**Point defects in crystals that contain germanium: defect formation energy and maximum shift of a host atom**

The table below lists defect formation energy and maximum shift of a host atom for 9 point defects in crystals that contain germanium. All values were calculated with PBEsol in GPAW 26.7.0.

```
crystal    crystal structure                                                                                        defect  defect formation energy (eV)  max. shift of a host atom (Å)
GeSeS                      –                                                    Se-on-Ge antisite, sheet, cell of 36 atoms                         1.022                            0.1
SiGe2                   C2/m                                          Si vacancy (next to 2 Ge and 2 Si), cell of 35 atoms                         2.446                            2.0
Si3Ge                 Pmn2_1                                          Si vacancy (next to 1 Ge and 3 Si), cell of 31 atoms                         3.453                            0.3
Ge4Te2SeS                 Pm                  Te-on-Se antisite, −1.5% biaxial strain in the (010) plane, cell of 32 atoms                         0.363                            0.1
Si7Ge                   C2/m                                             Ge-on-Si antisite (site 1 of 7), cell of 32 atoms                         0.060                            0.0
SiGeO4                  Cmmm  O vacancy (next to 1 Ge and 2 Si), −1.5% biaxial strain in the (001) plane, cell of 23 atoms                         4.691                            0.7
Si2GeSnC2               P3m1                                                             Sn interstitial, cell of 25 atoms                         3.690                            2.1
PtGe2                   Pnnm                                                             Pt interstitial, cell of 25 atoms                         1.172                            0.6
Si3Ge2C                 Imm2                                                    Si vacancy (next to 2 C), cell of 29 atoms                         1.970                            0.6
```

Crystals with a higher defect formation energy mostly have a larger maximum shift of a host atom as well. It is a tendency, not a strict rule. Against this, the Si vacancy in Si3Ge has a higher defect formation energy than the Pt interstitial in PtGe2 (3.453 eV against 1.172 eV). Its maximum shift of a host atom, 0.3 Å, is smaller than that of the Pt interstitial in PtGe2, 0.6 Å. Each defect is neutral. Its energy is for atoms exchanged with the pure elements.